For 11 crystals that contain hafnium, the density and mean nearest-neighbour distance were computed at the r2SCAN level with GPAW. The table gives the results.

```
crystal     structure  density (g/cm³)  mean nearest-neighbour distance (Å)
K2HfF6          Fm-3m              4.0                                 2.22
HfTi3Si8         Amm2              5.1                                 2.50
BaHfGe2Cl          Cc              6.2                                 2.71
Hf3NbSi8         C222              7.5                                 2.60
ZrHfCo4Si4     P4/mmm              7.7                                 2.36
Zr2HfO6        I4/mmm              7.7                                 2.20
HfSi2            Cmcm              8.0                                 2.56
HfSi2            Fddd              8.1                                 2.63
BaHf2PbO6        Pmm2              9.1                                 2.19
Hf2TaVSi4        Pmmm              9.2                                 2.59
HfMo2N3      P6_3/mmc             10.8                                 2.20
```

Knowing the density of a crystal here says little about its mean nearest-neighbour distance. No crystal in the table exceeds the mean nearest-neighbour distance of BaHfGe2Cl, and none falls below that of BaHf2PbO6.